The table lists the band gaps of 12 crystals that contain oxygen, calculated with DSH in VASP. Before these calculations, the structures had been relaxed using HSE06. Mean atomic masses are taken from the chemical formula rather than from the calculations.

```
crystal	mean atomic mass (u)	band gap (eV)
HfGeO4 (I4_1/amd)	52.52	7.598
SnSiO4 (F-43m)	35.13	8.495
LaInAu2O4 (C2/m)	88.96	2.933
HfSiO4 (I4_1/amd)	45.10	8.661
LaScO3 (R-3c)	46.37	6.972
SiO2 (P6_3/mmc)	20.03	10.559
YAlO3 (cubic perovskite)	32.78	5.400
Sr2Cu2SeOF2 (P4mm)	54.41	2.155
LiTa2AgO6 (R3)	57.27	4.873
Sr4Cu4Se2SOF4 (I4mm)	55.42	2.711
HfSiO4 (F-43m)	45.10	9.406
BiFeO3 (R3c)	62.56	4.353
```

- On the whole, the mean atomic mass tends to be lower where the band gap is larger.
- Compare BiFeO3 and Sr2Cu2SeOF2: the band gap is larger for BiFeO3 (4.353 eV as opposed to 2.155 eV), yet the mean atomic mass of BiFeO3 is higher, at 62.56 u against 54.41 u.
- The band gap is largest for SiO2, at 10.559 eV, and smallest for Sr2Cu2SeOF2, at 2.155 eV.